For 8 crystals of space group P-4m2, density and mean nearest-neighbour distance were calculated with PBEsol using the unnamed plane-wave code and are tabulated below.

| crystal | density (g/cm³) | mean nearest-neighbour distance (Å) |
|---|---|---|
| HfSi3O8 | 2.7 | 1.642 |
| GaAlP2 | 3.2 | 2.362 |
| Zn3CdS4 | 4.4 | 2.349 |
| Li2CuAgS2 | 4.4 | 2.450 |
| ZnSnP2 | 4.6 | 2.398 |
| SiSn3 | 5.2 | 2.676 |
| ZnGaN2 | 5.9 | 1.942 |
| TaBiO4 | 10.3 | 2.128 |

At 10.3 g/cm³, the density of TaBiO4 is the highest density in the table. At 2.7 g/cm³, that of HfSi3O8 is the lowest density. These entries show no clear dependence of the mean nearest-neighbour distance on the density.